Listed below are 8 crystals that contain sodium together with their birefringence and band gap, each obtained from a PBEsol calculation in Quantum ESPRESSO. Structural relaxation was carried out separately, with PBE, before the present calculations were run.

| crystal | structure | birefringence, extraordinary less ordinary index | band gap (eV) |
|---|---|---|---|
| Na2PtH4 | I4/mmm | -0.0430 | 2.06 |
| NaLiPtH4 | I-4m2 | -0.0373 | 2.09 |
| NaNbO3 | R3m | -0.1076 | 2.39 |
| Na2MgC2O6 | R-3 | -0.1668 | 4.40 |
| NaCl | rock salt | 0.0000 | 4.85 |
| NaF | rock salt | 0.0000 | 5.95 |
| Na3LiF4 | Pm-3m | 0.0000 | 6.29 |
| NaLi3F4 | Pm-3m | 0.0000 | 7.46 |

If the table is divided according to whether the crystals contain fluorine, the 3 that do have a mean birefringence of 0.0000 and the rest -0.0709. On balance, a larger band gap goes with a higher birefringence in this set. One departure from the trend involves Na2MgC2O6 and Na2PtH4. The band gap is 4.40 eV for Na2MgC2O6 and 2.06 eV for Na2PtH4, whereas the birefringence is -0.1668 and -0.0430 respectively, so the birefringence of Na2MgC2O6 is lower despite its larger band gap.